We calculated the net spin moment per atom and Fermi velocity for 9 crystals of three elements and collected the results in the table below. The method was LDA, and the program was VASP. Before these calculations, the crystal structures had been relaxed with PBEsol. Note for beginners: the mean atomic mass was obtained from the chemical formula alone, not from the calculations.

| crystal | structure | net moment per atom (μB) | mean Fermi velocity (×10⁵ m/s) | mean atomic mass (u) |
|---|---|---|---|---|
| Fe2NiPd | Pmm2 | 1.54 | 2.836 | 69.2 |
| MnRh2Sn | Heusler | 1.14 | 3.754 | 94.9 |
| FeRu2Pb | Heusler | 1.02 | 2.876 | 116.3 |
| TiCrSe2 | P-3m1 | 0.77 | 2.770 | 64.5 |
| MgCrO2 | R-3m | 0.52 | 3.097 | 27.1 |
| TiCrSb2 | P-3m1 | 0.47 | 2.219 | 85.8 |
| CoCuAg2 | P4mm | 0.38 | 2.752 | 84.6 |
| LaCeMg2 | Heusler | 0.21 | 0.890 | 81.9 |
| MnFe2Co | C2/m | 0.00 | 2.746 | 56.4 |

Looking down the net spin moment per atom column, we found the largest value for Fe2NiPd (1.54 μB) and the smallest for MnFe2Co (0.00 μB). As a rule, a higher Fermi velocity went along with a larger net spin moment per atom in this table. The rule was a tendency, and it had exceptions.

The trend did not hold for every pair. MgCrO2 had the higher Fermi velocity (3.097 ×10⁵ m/s against 2.836 ×10⁵ m/s), yet its net spin moment per atom (0.52 μB) was smaller than that of Fe2NiPd (1.54 μB). We compared TiCrSe2 and MnFe2Co, which had nearly the same Fermi velocity: 2.770 ×10⁵ m/s and 2.746 ×10⁵ m/s. Their net spin moment per atom came out clearly different, at 0.77 μB and 0.00 μB.